### Crystals that contain oxygen and their band gap and formation energy

The table holds 7 crystals that contain oxygen. It lists their band gap and formation energy. Quantum ESPRESSO was used to compute these with PBEsol. The mean atomic mass is not a calculated result. It follows from the formula.

```
crystal             band gap (eV)  formation energy (eV/atom)  mean atomic mass (u)
ScAlCu2O4 (P312)            2.172                       -2.24                    33
La2YAl3O9 (Cmmm)            3.199                       -3.37                    39
Na5In3O4 (Pm)               0.289                       -1.03                    44
Ca4SbPO (I4mm)              1.072                       -1.70                    47
Mg2Sn3O5 (I-4m2)            0.000                       -1.62                    48
Sr3Hf2NbO9 (P-3m1)          0.000                       -3.25                    57
Li4CrMoO8 (Amm2)            2.770                       -2.10                    22
```

The band gap mostly falls as the mean atomic mass grows. A few crystals may break this pattern. La2YAl3O9 and ScAlCu2O4 go against this tendency. La2YAl3O9 has the higher mean atomic mass, 39 u against 33 u. Yet its band gap is larger, 3.199 eV against 2.172 eV.

Whether each of these crystals can be made remains open. Such calculations do not answer it. Some exist only on paper.